PBE+D3(BJ) calculations in CP2K gave the density and volume per atom listed here for 18 crystals that contain carbon. Mean atomic masses were taken from the formulas and were not a result of the calculations.

| crystal | structure | density (g/cm³) | mean atomic mass (u) | volume per atom (Å³) |
|---|---|---|---|---|
| SiC | R3m | 3.248 | 20.0 | 10.3 |
| Si5GeC6 | P31m | 3.741 | 23.8 | 10.5 |
| Si5PbC6 | P31m | 5.106 | 35.0 | 11.4 |
| Si5GeSnC5 | Pm | 4.381 | 32.7 | 12.4 |
| Ga2CO | R3m | 5.485 | 41.9 | 12.7 |
| Si3GeC2 | P3m1 | 3.920 | 30.2 | 12.8 |
| Si2GeC | P-4m2 | 3.917 | 35.2 | 14.9 |
| GeSnCO | R3m | 6.045 | 54.8 | 15.1 |
| SnC | P6_3mc | 6.676 | 65.4 | 16.3 |
| Ge5Sn2C5 | Pm | 5.611 | 55.1 | 16.3 |
| LaC2 | I4/mmm | 5.384 | 54.3 | 16.8 |
| Si4Ge3C | Amm2 | 3.885 | 42.8 | 18.3 |
| Ga13C2 | R-3m | 5.203 | 62.0 | 19.8 |
| GeSn2C | P-4m2 | 6.003 | 80.5 | 22.3 |
| GeSnPbC | R3m | 7.004 | 102.6 | 24.3 |
| La3AlC | Pm-3m | 5.464 | 91.1 | 27.7 |
| Sn7C | P-43m | 5.791 | 105.4 | 30.2 |
| GeSn14C | F-43m | 5.637 | 109.2 | 32.2 |

In most pairs of crystals, the one with the higher mean atomic mass also had the larger volume per atom. Against this tendency, SnC had a higher mean atomic mass than Si4Ge3C (65.4 u and 42.8 u) but a smaller volume per atom (16.3 Å³ and 18.3 Å³). The tendency also failed for Si5PbC6 compared with Si3GeC2: the mean atomic mass was 35.0 u for Si5PbC6 and 30.2 u for Si3GeC2, so Si5PbC6 had the higher mean atomic mass, but the volume per atom of Si5PbC6 (11.4 Å³) was smaller than that of Si3GeC2 (12.8 Å³).